Crystals of three elements, calculated minimum optical phonon frequency, bulk modulus and Young's modulus

This record gives calculated minimum optical phonon frequency, bulk modulus and Young's modulus for 7 crystals of three elements. The calculations were run in MACE with MACE-MPA-0.

| crystal | structure | min. optical phonon at Γ (cm⁻¹) | bulk modulus (GPa) | Young's modulus (GPa) |
|---|---|---|---|---|
| Mn6TeSe5 | R32 | 66.3 | 52 | 64.3 |
| NbVS4 | Cmmm | 43.1 | 78 | 66.7 |
| Al6AsP5 | Cm | 71.1 | 77 | 80.7 |
| SrCaO4 | I422 | 155.6 | 94 | 85.2 |
| VMn2Al | Heusler | 211.4 | 178 | 223.4 |
| Y4InN5 | R-3m | 67.6 | 155 | 243.4 |
| TiSi5N8 | R-3m | 122.5 | 294 | 518.4 |

As a rule, where the bulk modulus was higher, the Young's modulus was higher too. Against the tendency, NbVS4 shows a higher bulk modulus than Al6AsP5 (78 GPa vs. 77 GPa), while its Young's modulus is lower (66.7 GPa vs. 80.7 GPa). TiSi5N8 came out with the highest Young's modulus, 518.4 GPa. At the other end, Mn6TeSe5 gave 64.3 GPa.